Crystals that contain iron and their calculated net spin moments per atom

The following table gives calculated values of net spin moments per atom for 8 crystals that contain iron. The calculations were carried out in SIESTA at the LDA level. The geometries entering the calculations had been obtained earlier by relaxation with PBEsol. The mean atomic mass listed for each crystal follows from its formula alone and does not come from the calculations.

| crystal | structure | net moment per atom (μB) | mean atomic mass (u) |
|---|---|---|---|
| LiFe6Ge4 | R-3m | 0.84 | 57.5 |
| Fe2O3 | R-3c | 0.40 | 31.9 |
| FeNi5 | Pmmm | 0.94 | 58.2 |
| Fe3Ni5Pt4 | Pmmm | 1.12 | 103.4 |
| FeCN2 | P-6m2 | 0.00 | 24.0 |
| Fe2Ni4PdPt | Pmmm | 1.14 | 81.0 |
| MnFe2Ni5 | Pmmm | 1.33 | 57.5 |
| Fe2Co3Pt3 | P4mm | 1.41 | 109.2 |

Within the table, Fe2Co3Pt3 has the largest net spin moment per atom, at 1.41 μB, while FeCN2 has the smallest, at 0.00 μB. On the whole, the mean atomic mass is higher where the net spin moment per atom is larger, even if not every pair of crystals follows this pattern. Not all crystals follow the trend, as MnFe2Ni5 and Fe3Ni5Pt4 show. The net spin moment per atom is larger for MnFe2Ni5 (1.33 μB versus 1.12 μB), but the mean atomic mass of MnFe2Ni5, 57.5 u, is lower than that of Fe3Ni5Pt4, 103.4 u. Splitting the table into the 3 crystals that contain platinum and the rest, we obtain mean net spin moment per atom values of 1.22 μB and 0.70 μB, respectively.